The table below lists the bulk moduli of 7 crystals that contain rhodium, as calculated with r2SCAN in the unnamed code. The mean atomic mass listed in the table is not a result of the calculations but follows directly from the chemical formula.

\begin{tabular}{lrrr}
\hline
crystal & structure & bulk modulus (GPa) & mean atomic mass (u) \\
\hline
SiRh & P2\_13 & 246 & 65 \\
AlRh & CsCl type & 215 & 65 \\
SiRh & Pnma & 203 & 65 \\
SrRh6As4 & P-6m2 & 179 & 91 \\
SmRh2 & Fd-3m & 140 & 119 \\
RhBi & P6\_3/mmc & 127 & 156 \\
LaRh & Cmcm & 77 & 121 \\
\hline
\end{tabular}

On the whole, mean atomic mass and bulk modulus move in opposite directions across the table, although individual crystals depart from this. One departure from the trend concerns RhBi and LaRh. With a mean atomic mass of 156 u, RhBi lies above LaRh at 121 u, but its bulk modulus, 127 GPa, is higher than that of LaRh, 77 GPa. At the upper end of the range, SiRh (P2_13) reaches a bulk modulus of 246 GPa. At the lower end stands LaRh, with 77 GPa.